For 13 crystals of two elements, the longitudinal speed of sound and transverse speed of sound were calculated with MACE-MPA-0 using MACE 0.3.16, and the results are collected in the table below.

```
crystal	longitudinal speed of sound (km/s)	transverse speed of sound (km/s)
TiO (rock salt)	7.541	3.6
PtRu7 (P-6m2)	6.569	3.7
VCo3 (I4/mmm)	6.513	3.5
HfAl3 (I4/mmm)	6.134	3.8
Co5Ru3 (P3m1)	6.052	3.4
WB2 (P6/mmm)	5.859	3.3
ZnO (zinc blende)	5.827	2.8
TiPd3 (Cu3Au type)	5.654	3.1
BaO2 (I4/mmm)	5.026	2.7
Mg7Ta (Fm-3m)	4.921	2.7
Al3Ag (Cu3Au type)	4.454	1.5
Cu3Pt (Cu3Au type)	4.320	2.2
AgSe3 (Im-3m)	3.843	2.0
```

There is a broad tendency for a higher transverse speed of sound to go with a higher longitudinal speed of sound. The tendency does not hold for HfAl3 and TiO. The transverse speed of sound is 3.8 km/s for HfAl3 and 3.6 km/s for TiO, while the longitudinal speed of sound is 6.134 km/s and 7.541 km/s respectively, so the longitudinal speed of sound of HfAl3 is lower.